## Calculated electron affinity and minimum direct gap of films with (110) faces

We calculated the electron affinity and minimum direct gap of 11 films with (110) faces using revTPSS as implemented in VASP, and the results are collected in the following table. All calculations were carried out on structures that had been relaxed beforehand using PBEsol.

| crystal | crystal structure | film | electron affinity (eV) | minimum direct gap (eV) |
|---|---|---|---|---|
| AgBr(110) | – | 14 Å, Ag at the surface | 4.4 | 0.97 |
| BaPbTe2(110) | – | 10 Å, Pb at the surface | 4.4 | 0.98 |
| GaAs(110) | zinc blende | 8.0 Å | 4.0 | 1.41 |
| SiGeO4(110) | C222_1 | 15.0 Å | 3.9 | 4.51 |
| LiInSe2(110) | I-42d | 4.2 Å | 3.5 | 2.71 |
| Na2Ag5Br7(110) | – | 14 Å, Na at the surface | 3.0 | 1.64 |
| SiGe(110) | zinc blende | 3.9 Å, H-capped | 2.9 | 2.21 |
| BaTe(110) | – | 10 Å, Ba at the surface | 2.4 | 1.83 |
| NaSi2N3(110) | Cmc2_1 | 9.5 Å | 1.2 | 3.43 |
| CsKSe(110) | half-Heusler | 5.7 Å | 1.1 | 2.02 |
| CsCl(110) | CsCl type | 11.5 Å | 0.7 | 4.75 |

The electron affinity tends to decrease as the minimum direct gap increases, so that crystals whose minimum direct gap is larger mostly show a smaller electron affinity. Not all pairs follow the trend. For SiGeO4(110), the minimum direct gap is larger than for BaTe(110) (4.51 eV against 1.83 eV), while the electron affinity of SiGeO4(110) (3.9 eV) is larger than that of BaTe(110) (2.4 eV). An additional exception appears for LiInSe2(110) and CsKSe(110), where the larger minimum direct gap belongs to LiInSe2(110) (2.71 eV, as opposed to 2.02 eV) even though the electron affinity of LiInSe2(110) is larger (3.5 eV compared with 1.1 eV).